**Data set on crystals of space group P6_3/mmc, with transverse speed of sound and elastic constant C44**

This entry records transverse speed of sound and elastic constant C44 of 8 crystals of space group P6_3/mmc. The values were calculated with PBEsol, using VASP.

| crystal | transverse speed of sound (km/s) | C44 (GPa) |
|---|---|---|
| Mg3Cd | 2.633 | 25 |
| BaAgSb | 2.054 | 27 |
| SrHCl | 2.689 | 28 |
| TiAlAu | 2.542 | 50 |
| KTaO2 | 3.486 | 77 |
| Zr2GaC | 3.751 | 87 |
| ScAl3C3 | 6.513 | 151 |
| MoB2 | 5.716 | 258 |

- The highest elastic constant C44 was found for MoB2, at 258 GPa. The lowest elastic constant C44 was that of Mg3Cd, at 25 GPa.
- In most pairs of crystals, the one with the higher transverse speed of sound also had the higher elastic constant C44.
- The comparison of Mg3Cd with BaAgSb ran the other way. With 2.633 km/s against 2.054 km/s, Mg3Cd had the higher transverse speed of sound, yet its elastic constant C44 of 25 GPa was lower than the 27 GPa of BaAgSb.